Calculated with WC in GPAW 26.7.0, the densities of states near the Fermi level of 9 crystals that contain sulfur are summarized in the following table. Each structure had been relaxed with r2SCAN before the present calculations. From the formula alone, the mean atomic mass is fixed, so it is not a computed result.

```
crystal,structure,DOS within 0.2 eV of the Fermi level (states/eV per atom),mean atomic mass (u)
Cu3AsS4,P-43m,0.3,49.23
CoAsS,P2/m,0.5,55.30
ZrSnS4,Cmmm,0.1,56.36
AgGaS2,Pmn2_1,0.0,60.43
TiPbS3,cubic perovskite,0.3,70.25
Ta2S5,Cmmm,0.6,74.60
VPbS2,P6_3/mmc,0.4,80.57
PdSnTe2S2,P2/m,0.2,90.74
CdHg2SnS4,Pmmm,0.2,95.07
```

The density of states near the Fermi level and the mean atomic mass do not appear to be related in any systematic way here.